### Volume per atom, effective electron mass, minimum direct gap and formation energy across crystals that contain lead

For 9 crystals that contain lead, the volume per atom, effective electron mass, minimum direct gap and formation energy were computed at the HSE06 level with VASP. The table gives the results.

| crystal | structure | volume per atom (Å³) | electron mass (mₑ) | minimum direct gap (eV) | formation energy (eV/atom) |
|---|---|---|---|---|---|
| NbAlPb2O6 | Fm-3m | 12.0 | 0.58 | 3.8 | −2.22 |
| ScTaPb2O6 | Fm-3m | 13.4 | 0.28 | 3.7 | −2.44 |
| Ba2TiPbO6 | Fm-3m | 14.0 | 0.37 | 3.1 | −2.51 |
| Ca2PbO4 | I4/mmm | 15.0 | 0.40 | 3.4 | −1.94 |
| ZnPbP2 | I-42d | 23.9 | 0.04 | 0.6 | −0.04 |
| MgPbP2 | I-42d | 26.2 | 0.11 | 1.1 | −0.16 |
| HgPbS2 | P-4m2 | 30.7 | 0.29 | 1.7 | −0.24 |
| HgPbSeS | P3m1 | 32.4 | 0.19 | 1.3 | −0.29 |
| CsRbPb2Br6 | P4/mmm | 42.2 | 0.22 | 2.3 | −1.42 |

Crystals with a larger volume per atom mostly have a smaller minimum direct gap. CsRbPb2Br6 and ZnPbP2 go against this tendency. CsRbPb2Br6 has the larger volume per atom (42.2 Å³ against 23.9 Å³), yet its minimum direct gap, 2.3 eV, is larger than that of ZnPbP2, 0.6 eV.

It remains open from these calculations whether all of the crystals can be made, since some exist only on paper.